The following table presents calculated values of the band gap, electron affinity, mean nearest-neighbour distance and layer spacing for 11 sheets that contain hafnium. The calculations were performed in VASP with r2SCAN+D3(BJ).

| crystal | form | band gap (eV) | electron affinity (eV) | mean nearest-neighbour distance (Å) | layer spacing (Å) |
|---|---|---|---|---|---|
| Zr2Hf3S10 | 2 layers | 1.47 | 5.2 | 2.541 | 5.8832 |
| HfS2 | 2 layers | 1.59 | 5.1 | 2.536 | 5.8984 |
| HfSn3S8 | 2 layers | 1.18 | 5.7 | 2.555 | 5.9746 |
| HfSn2S6 | 2 layers | 1.37 | 5.6 | 2.551 | 5.9780 |
| Hf4Se3S5 | 2 layers | 1.18 | 5.1 | 2.560 | 6.0729 |
| Zr2HfTiSe8 | 2 layers | 0.38 | 5.4 | 2.627 | 6.1646 |
| ZrHf2Se5S | 2 layers | 0.91 | 5.0 | 2.621 | 6.1808 |
| HfSe2 | 3 layers | 0.88 | 5.0 | 2.663 | 6.2220 |
| ZrHf2Te2S4 | 2 layers | 0.72 | 5.1 | 2.608 | 6.4940 |
| HfTeSe | turned 180°, Se over Hf | 0.17 | 4.8 | 2.736 | 6.5859 |
| HfS3 | 3 layers | 1.45 | 4.7 | 2.321 | 8.8841 |

As a general tendency, rather than a rule, the crystals with a larger mean nearest-neighbour distance are those with a smaller band gap. The tendency does not hold for Zr2Hf3S10 and HfS3. The mean nearest-neighbour distance is 2.541 Å for Zr2Hf3S10 and 2.321 Å for HfS3, but the band gap of Zr2Hf3S10, 1.47 eV, is larger than the 1.45 eV of HfS3. A mean band gap of 1.23 eV is found for the 8 crystals that contain sulfur, compared with 0.48 eV for the rest of the table.